Computed density and bulk modulus across crystals of space group Immm that contain sulfur

The table below lists the density and bulk modulus of 9 crystals of space group Immm that contain sulfur, all calculated with MACE-MPA-0 in MACE 0.3.16.

```
crystal    density (g/cm³)  bulk modulus (GPa)
GePb2Se2S            6.960                50.5
Cd5SeS4              5.960                67.3
Sc3SN2               4.061               144.6
Sr2CuS2O             4.269                61.4
Pb3SeS2              7.491                47.5
Sc2TeS2              3.682                42.8
CdPb2Se2S            7.300                47.1
MgPb2Se2S            6.587                47.6
CaS2                 2.431                45.8
```

Pb3SeS2 tops the list for density with 7.491 g/cm³, while CaS2 comes last with 2.431 g/cm³. Set side by side, the bulk moduli and densities in the table do not follow each other in any obvious way. Among the 5 crystals that contain selenium, the mean density is 6.860 g/cm³. For all the others it is 3.611 g/cm³.